**Point defects in crystals that contain tungsten: gap between filled and empty levels and distance to the site's neighbours**

Here we look at 8 point defects in crystals that contain tungsten. For each one, the table gives the gap between filled and empty levels and distance to the site's neighbours, calculated with HSE06 using the unnamed plane-wave code.

<table>
<tr><th>crystal</th><th>crystal structure</th><th>defect</th><th>gap between filled and empty levels (eV)</th><th>mean distance to neighbours (Å)</th></tr>
<tr><td>WSi2</td><td>P6_222</td><td>5.56% As</td><td>0.000</td><td>2.6534</td></tr>
<tr><td>SrWO4</td><td>I4_1/a</td><td>25% Lu</td><td>1.123</td><td>2.3920</td></tr>
<tr><td>CaWO4</td><td>I4_1/a</td><td>10% Mg</td><td>5.715</td><td>2.3745</td></tr>
<tr><td>BaWO4</td><td>I4_1/a</td><td>3.12% Se</td><td>4.326</td><td>2.3072</td></tr>
<tr><td>MgWO4</td><td>P2/c</td><td>S-doped, cell of 24 atoms</td><td>3.481</td><td>2.1635</td></tr>
<tr><td>AlWO4</td><td>C2/m</td><td>B-doped, cell of 36 atoms</td><td>1.550</td><td>2.0445</td></tr>
<tr><td>ZnWO4</td><td>P2/c</td><td>Ti-doped, cell of 24 atoms</td><td>2.255</td><td>1.9545</td></tr>
<tr><td>WO3</td><td>P6/mmm</td><td>Cu-doped, cell of 24 atoms</td><td>0.000</td><td>1.9011</td></tr>
</table>

It is natural to ask whether the distance to the site's neighbours and the gap between filled and empty levels are linked. For the crystals in this table, there is no clear sign that they are.